## Results for crystals of space group Pmm2: formation energy and shear modulus

For 18 crystals of space group Pmm2, the table reports the formation energy and shear modulus as calculated with PET-OMat-S in UPET 0.3.1.

| crystal | formation energy (eV/atom) | shear modulus (GPa) |
|---|---|---|
| CdHgTeSe | -0.346 | 13.65 |
| MgMnSeS | -0.906 | 15.98 |
| Cu3BiP | 0.134 | 18.91 |
| AlGaBiP | -0.118 | 30.74 |
| CoNiIrRuSi8 | -0.401 | 30.92 |
| Cu5PdSn2 | -0.104 | 33.62 |
| Al6As4PN | -0.530 | 41.30 |
| ZnFeNiAg | 0.142 | 42.55 |
| CuAuPtRu | 0.140 | 54.64 |
| Fe3CoAg4Pt4 | 0.067 | 54.86 |
| MnCoNi6 | -0.039 | 82.35 |
| MnFeNi5Pt | -0.156 | 92.80 |
| Co2NiMo | 0.051 | 93.84 |
| Ni3Ru5 | 0.128 | 119.55 |
| FeCoNi2B4 | -0.299 | 124.44 |
| Mn2FeCo | 0.008 | 130.92 |
| Ti2TaPt3Rh6 | -0.730 | 139.54 |
| TaNb2VN4 | -1.149 | 212.87 |

The table places TaNb2VN4 at the top in shear modulus with 212.87 GPa and CdHgTeSe at the bottom with 13.65 GPa. Knowing the shear modulus of a crystal here says little about its formation energy. The 3 crystals that contain phosphorus have a mean shear modulus of 30.32 GPa, the others a mean of 82.84 GPa.